### Computed lattice parameter a and formation energy for crystals of space group P3m1 that contain hydrogen

Here we compare 12 crystals of space group P3m1 that contain hydrogen by their lattice parameter a and formation energy. Every value comes from a PBE calculation in GPAW.

\begin{tabular}{lrr}
\hline
crystal & a (Å) & formation energy (eV/atom) \\
\hline
GaCdGeH & 4.01 & 0.2677 \\
AlGaInH9 & 5.10 & 0.2290 \\
GaSnPbH & 4.50 & 0.1916 \\
BaSiBH & 3.81 & -0.1340 \\
BaTlSiH & 4.57 & -0.2008 \\
SrGaSiH & 4.21 & -0.3990 \\
CaGaGeH & 4.16 & -0.4133 \\
BaAlSiH & 4.34 & -0.4440 \\
SrGaSnH & 4.48 & -0.4461 \\
SrGaGeH & 4.26 & -0.4678 \\
BaGaGeH & 4.39 & -0.4913 \\
BaAlGeH & 4.38 & -0.5170 \\
\hline
\end{tabular}

- GaCdGeH has the highest formation energy in the table, 0.2677 eV/atom, while BaAlGeH has the lowest, -0.5170 eV/atom.
- The lattice parameter a and the formation energy show no clear relation in this table.
- The 3 crystals that contain strontium have a mean formation energy of -0.4376 eV/atom, while the others average -0.1680 eV/atom.